Elastic constant C44, longitudinal speed of sound and maximum zone-centre phonon frequency without LO shift of crystals of four elements: calculated values

Listed below are 13 crystals of four elements with their elastic constant C44, longitudinal speed of sound and maximum zone-centre phonon frequency without LO shift. These are calculated values, obtained with PET-MAD-S 1.6 in UPET.

\begin{tabular}{lrrrr}
\hline
crystal & structure & C44 (GPa) & longitudinal speed of sound (km/s) & max. phonon at Γ, no LO shift (cm⁻¹) \\
\hline
ScAl2GaN4 & R-3m & 150.24 & 9.65 & 797.78 \\
TaAlCN & P3m1 & 68.71 & 6.45 & 772.19 \\
ScAl2InN4 & R-3m & 139.66 & 8.78 & 750.15 \\
Ta2Nb5VN8 & P3m1 & 28.50 & 5.88 & 677.92 \\
AlW6SiC4 & P-6m2 & 146.33 & 5.45 & 671.60 \\
BeCuSn2As4 & I-4 & 42.06 & 4.36 & 494.79 \\
W2MoSi3Ge3 & I4mm & 162.19 & 6.28 & 424.48 \\
Zn4TeSe2S & P3m1 & 24.85 & 4.36 & 304.14 \\
LuYMgOs & F-43m & 25.86 & 3.63 & 274.14 \\
AlIn2SbP2 & P-3m1 & 29.20 & 4.29 & 272.11 \\
NaIn3Sb2Te2 & P-4m2 & 1.68 & 2.84 & 193.43 \\
CdHgTeSe & R3m & 11.60 & 2.96 & 157.37 \\
Cs2AgBiSb2 & P-4m2 & 6.22 & 2.18 & 118.49 \\
\hline
\end{tabular}

Crystals with a higher longitudinal speed of sound tend, on the whole, to have a higher maximum zone-centre phonon frequency without LO shift as well. For W2MoSi3Ge3 and AlW6SiC4 the tendency is reversed. The longitudinal speed of sound is 6.28 km/s for W2MoSi3Ge3 and 5.45 km/s for AlW6SiC4, while the maximum zone-centre phonon frequency without LO shift is 424.48 cm⁻¹ and 671.60 cm⁻¹, so that the maximum zone-centre phonon frequency without LO shift of W2MoSi3Ge3 is lower despite its higher longitudinal speed of sound.

The highest maximum zone-centre phonon frequency without LO shift belongs to ScAl2GaN4 (797.78 cm⁻¹), and the lowest maximum zone-centre phonon frequency without LO shift to Cs2AgBiSb2 (118.49 cm⁻¹). Of the crystals in the table, 4 contain nitrogen. Their mean maximum zone-centre phonon frequency without LO shift is 749.51 cm⁻¹, while that of the others is 323.39 cm⁻¹.